Here we have 10 crystals of space group P4/mmm, and for each one the table lists the mean nearest-neighbour distance, elastic constant C12, elastic constant C33 and density, all calculated with MACE-MPA-0 in MACE 0.3.16.

```
crystal    mean nearest-neighbour distance (Å)  C12 (GPa)  C33 (GPa)  density (g/cm³)
CoNi9Pt2                                 2.519      175.7        301             11.4
FeCo6Pt                                  2.525      150.4        257             10.7
TiCo6W                                   2.536      159.4        333             10.4
TiCo6AgC2                                2.032      112.8        370              8.3
KGdCo2O6                                 2.049       82.5        283              6.1
V8CN                                     2.128      167.5        276              5.8
LaTiAl2O6                                1.996      139.5        324              5.4
ZrAlSiC                                  2.408      141.8        175              4.2
CsSnI2Cl                                 3.221        5.7         41              4.0
LiAlO2                                   1.873       28.0        571              3.5
```

There's a trend here: go to a higher density and the elastic constant C12 tends to be higher too. One exception is KGdCo2O6 against ZrAlSiC: KGdCo2O6 has the higher density (6.1 g/cm³ against 4.2 g/cm³), yet its elastic constant C12 is lower, 82.5 GPa against 141.8 GPa. Calculations like these do not tell us whether every one of these crystals can actually be made, and some exist only on paper.